The following table gives the volume per atom and density of 7 crystals of space group C2/m, as calculated in UPET 0.3.1 with PET-OMat-S. No calculation was needed for the mean atomic mass, since it follows from the formula.

```
crystal,volume per atom (Å³),mean atomic mass (u),density (g/cm³)
La5Si5I3,29.468,93.5,5.27
NiCu5,11.574,62.7,9.00
MnFeCo2,11.517,57.2,8.24
Hf2Ti3CN4,10.700,56.9,8.82
Sr2MnTeO6,13.528,45.4,5.57
TiNbAl6,15.947,37.8,3.94
Ga2O3,10.998,37.5,5.66
```

- Of the crystals in the table, La5Si5I3 has the largest volume per atom, at 29.468 Å³, and Hf2Ti3CN4 has the smallest, at 10.700 Å³.
- In most cases, a higher density goes together with a smaller volume per atom.
- Compare NiCu5 and Ga2O3: the density is higher for NiCu5 (9.00 g/cm³ as opposed to 5.66 g/cm³), yet the volume per atom of NiCu5 is larger, at 11.574 Å³ against 10.998 Å³.
- NiCu5 has more volume per atom than Ga2O3, which on its own would lower its density. Its atoms, however, are heavier on average: 62.7 u for NiCu5 against 37.5 u for Ga2O3. Because density is the ratio of these two quantities, the mass difference decides the comparison in favour of NiCu5.